### Results for crystals of space group P4/mmm that contain tin: elastic constant C33, maximum zone-centre phonon frequency without LO shift and elastic constant C13

Below are elastic constant C33, maximum zone-centre phonon frequency without LO shift and elastic constant C13 for 9 crystals of space group P4/mmm that contain tin. All numbers come from our own MACE-MPA-0 calculations in MACE.

\begin{tabular}{lrrr}
\hline
crystal & C33 (GPa) & max. phonon at Γ, no LO shift (cm⁻¹) & C13 (GPa) \\
\hline
GeSnSeS & 146.35 & 126.60 & 18.46 \\
Cd2Sn2Te3Se & 76.15 & 117.40 & 21.22 \\
Hg2Sn2Te3Se & 59.61 & 99.19 & 24.11 \\
BaSnSO2 & 102.14 & 364.81 & 26.89 \\
InCuSn2 & 60.87 & 121.29 & 50.55 \\
InAg6Sn & 80.33 & 126.50 & 60.32 \\
NbSnPb2O6 & 237.69 & 586.56 & 81.36 \\
BaNb2SnO6 & 267.76 & 457.14 & 120.02 \\
Ni2AuSn & 151.80 & 185.51 & 121.38 \\
\hline
\end{tabular}

The elastic constant C33 and the maximum zone-centre phonon frequency without LO shift tend to rise together here: a higher elastic constant C33 usually comes with a higher maximum zone-centre phonon frequency without LO shift. Not every pair follows the pattern. For GeSnSeS and BaSnSO2, the elastic constants C33 are 146.35 GPa and 102.14 GPa, so GeSnSeS has the higher elastic constant C33, yet the maximum zone-centre phonon frequencies without LO shift are 126.60 cm⁻¹ and 364.81 cm⁻¹, and the maximum zone-centre phonon frequency without LO shift of GeSnSeS is the lower one. For the maximum zone-centre phonon frequency without LO shift, NbSnPb2O6 leads the table with 586.56 cm⁻¹, and Hg2Sn2Te3Se comes last with 99.19 cm⁻¹. The 3 crystals that contain oxygen have a mean maximum zone-centre phonon frequency without LO shift of 469.50 cm⁻¹. The others average 129.41 cm⁻¹.